**The volumes per atom of selected crystals of space group Cmcm that contain ruthenium, as calculated**

What follows is a table of volumes per atom for 6 crystals of space group Cmcm that contain ruthenium, computed with VASP at the r2SCAN level. The column with the mean atomic mass is taken from the formula of each crystal rather than from the calculations.

```
crystal    volume per atom (Å³)  mean atomic mass (u)
Ta3Ru                     16.88                 161.0
Al3NiCuRu                 12.91                  50.7
CaRuO3                    11.13                  37.8
Al2Ru                     13.73                  51.7
Nb3Ru                     16.83                  94.9
RhRu2                     13.60                 101.7
```

- In general, the volume per atom follows the mean atomic mass: where the mean atomic mass is higher, the volume per atom is usually larger too.
- One departure from this trend is RhRu2: its mean atomic mass of 101.7 u is higher than that of Al2Ru (51.7 u), yet its volume per atom, 13.60 Å³, is smaller than the 13.73 Å³ of Al2Ru.
- The volume per atom is largest for Ta3Ru, with 16.88 Å³, and smallest for CaRuO3, with 11.13 Å³.